In the table, calculated values of the band gap and effective electron mass are given for 7 crystals that contain cadmium. The calculations were performed with VASP at the PBEsol level. The column for the mean atomic mass is given by the formula and does not depend on the calculations.

| crystal | band gap (eV) | electron mass (mₑ) | mean atomic mass (u) |
|---|---|---|---|
| Ba2CdN2 (I4/mmm) | 0.3 | 0.93 | 83.02 |
| Mg5Cd2Se7 (Immm) | 0.4 | 0.33 | 64.22 |
| MnCd2S3 (I-4m2) | 1.0 | 0.25 | 62.66 |
| CsYCdSe3 (Cmcm) | 2.1 | 0.24 | 95.19 |
| ZnCdMo2O8 (P2) | 2.3 | 1.49 | 41.47 |
| CaCdMo2O8 (I-4) | 2.7 | 1.12 | 39.37 |
| Mg5CdO6 (C2/m) | 2.9 | 0.32 | 27.49 |

The extremes of the band gap are given by Mg5CdO6 with 2.9 eV at the upper end and by Ba2CdN2 with 0.3 eV at the lower end. A larger band gap is, in most cases, accompanied by a lower mean atomic mass. CsYCdSe3 goes against this: its band gap is larger than that of Mg5Cd2Se7 (2.1 eV against 0.4 eV), yet its mean atomic mass is higher (95.19 u against 64.22 u). It should be kept in mind that the synthesis of all these crystals is not demonstrated by such calculations, and some are known only on paper.